The table lists minimum optical phonon frequency, longitudinal speed of sound, shear modulus and formation energy for 10 crystals of space group Imm2 that contain tellurium. We compute every value with MACE-MPA-0, running MACE 0.3.16.

```
crystal	min. optical phonon at Γ (cm⁻¹)	longitudinal speed of sound (km/s)	shear modulus (GPa)	formation energy (eV/atom)
Mg3TeSeS	57.56	4.757	17	-1.1691
TaReTe2S2	61.93	3.454	24	-0.5743
Mg3Te2Se	49.86	4.077	14	-1.0143
MgCd4Te5	27.42	3.099	12	-0.5704
MnCd4Te5	28.00	3.149	13	-0.4257
Mg2Zn2CdTe5	31.11	3.532	15	-0.6478
MnCrTe2	57.90	3.464	22	-0.1090
ZnCd4Te5	28.80	3.128	13	-0.4877
Cd4HgTe5	24.52	2.938	12	-0.4314
Zn5TeSe2S2	41.14	4.303	25	-0.6825
```

When the formation energy goes up, the longitudinal speed of sound mostly goes down. Compare MnCrTe2 with MgCd4Te5. With -0.1090 eV/atom against -0.5704 eV/atom, MnCrTe2 has the higher formation energy, yet its longitudinal speed of sound of 3.464 km/s comes out higher than the 3.099 km/s we find for MgCd4Te5. Of all these crystals, Mg3TeSeS shows the lowest formation energy at -1.1691 eV/atom, while MnCrTe2 reaches -0.1090 eV/atom, the highest formation energy here. Averaging the formation energy over the 3 crystals that contain selenium gives -0.9553 eV/atom. Over the remaining crystals it gives -0.4638 eV/atom. A calculation like this does not settle whether all these crystals can be made. Some of them exist only on paper.